## Defect formation energy and gap between filled and empty levels across niobium interstitials

The table below collects the defect formation energy and gap between filled and empty levels for 7 niobium interstitials, computed with r2SCAN in VASP 6.6.1.

| crystal | crystal structure | defect | defect formation energy (eV) | gap between filled and empty levels (eV) |
|---|---|---|---|---|
| LaNbO4 | I4_1/a | Nb interstitial, cell of 25 atoms | 3.02 | 0.6 |
| Li7NbO6 | R3 | Nb interstitial, cell of 29 atoms | 3.22 | 0.4 |
| Na2TaNbO6 | C2 | Nb interstitial, cell of 31 atoms | 3.06 | 0.9 |
| NbP | I4_1md | Nb interstitial, cell of 37 atoms | 8.32 | 0.0 |
| NbSbO4 | Pna2_1 | Nb interstitial, cell of 49 atoms | 1.30 | 0.6 |
| Sc2TaNbO8 | P2 | Nb interstitial, cell of 25 atoms | 3.81 | 0.1 |
| Ba3MgTaNbO9 | P3m1 | Nb interstitial, cell of 31 atoms | 6.89 | 0.4 |

Of all the crystals here, the Nb interstitial in Na2TaNbO6 gives the largest gap between filled and empty levels, 0.9 eV, and the Nb interstitial in NbP the smallest gap between filled and empty levels, 0.0 eV. Broadly, crystals with a higher defect formation energy have a smaller gap between filled and empty levels, though not every pair follows this. Take the Nb interstitial in Na2TaNbO6 and the Nb interstitial in NbSbO4, though. The defect formation energy of the Nb interstitial in Na2TaNbO6 is higher, 3.06 eV to 1.30 eV, but its gap between filled and empty levels, at 0.9 eV, is larger than the 0.6 eV of the Nb interstitial in NbSbO4. Here we treat the defects as neutral, and the energies assume atoms are exchanged with the pure elements.